Computed formation energy and net spin moment per atom outside the frozen 4f shells of crystals of four elements

I ran PBE calculations in VASP for 10 crystals of four elements, and the table gives their formation energy and net spin moment per atom outside the frozen 4f shells.

<table>
<tr><th>crystal</th><th>structure</th><th>formation energy (eV/atom)</th><th>net moment per atom, without frozen 4f (μB)</th></tr>
<tr><td>DyFe6Ni4Si2</td><td>Immm</td><td>−0.29</td><td>1.15</td></tr>
<tr><td>Tb3Mn6Si2Ge</td><td>P6_3/mmc</td><td>−0.29</td><td>1.08</td></tr>
<tr><td>DyFe3BC2</td><td>P6_3mc</td><td>−0.05</td><td>0.37</td></tr>
<tr><td>Ho3Tm2Cd4Fe2</td><td>Pbam</td><td>−0.16</td><td>0.25</td></tr>
<tr><td>Pr3FeSiGe</td><td>Pnma</td><td>−0.51</td><td>0.17</td></tr>
<tr><td>SmEr4Ni2Bi</td><td>I4/mcm</td><td>−0.45</td><td>0.00</td></tr>
<tr><td>DyNi2SiGe</td><td>P4/nmm</td><td>−0.78</td><td>0.00</td></tr>
<tr><td>Tm2Co3PtSi4</td><td>P-4m2</td><td>−0.87</td><td>0.00</td></tr>
<tr><td>SmDyCrSi2</td><td>C2/m</td><td>−0.55</td><td>0.00</td></tr>
<tr><td>TbGaNiSi</td><td>I4_1/amd</td><td>−0.71</td><td>0.00</td></tr>
</table>

Crystals with a larger net spin moment per atom outside the frozen 4f shells mostly have a higher formation energy as well. An exception to this is DyFe6Ni4Si2. Its net spin moment per atom outside the frozen 4f shells (1.15 μB) is larger than that of DyFe3BC2 (0.37 μB), yet its formation energy (−0.29 eV/atom) is lower than the −0.05 eV/atom of DyFe3BC2.